Computed band gap and lattice parameter a of some crystals of space group Fm-3m that contain cadmium

The table below lists the band gap and lattice parameter a of 8 crystals of space group Fm-3m that contain cadmium, as calculated with r2SCAN in GPAW 26.7.0.

| crystal | band gap (eV) | a (Å) |
|---|---|---|
| CdAu3 | 0.0 | 6.6428 |
| Mg2CdH6 | 0.0 | 6.9500 |
| YCd3 | 0.0 | 7.1155 |
| V2CdO6 | 0.3 | 7.4109 |
| MgCd2TeO6 | 0.7 | 7.7402 |
| Cd6Mo | 0.0 | 8.4255 |
| RbKCd2F6 | 3.8 | 8.8036 |
| Li6CdCl8 | 4.9 | 10.3806 |

There is a tendency for lattice parameter a and band gap to go together: a larger lattice parameter a generally comes with a larger band gap. Compare Cd6Mo with V2CdO6. The lattice parameter a of Cd6Mo is 8.4255 Å, that of V2CdO6 7.4109 Å, and yet the band gap of Cd6Mo (0.0 eV) is smaller than that of V2CdO6 (0.3 eV).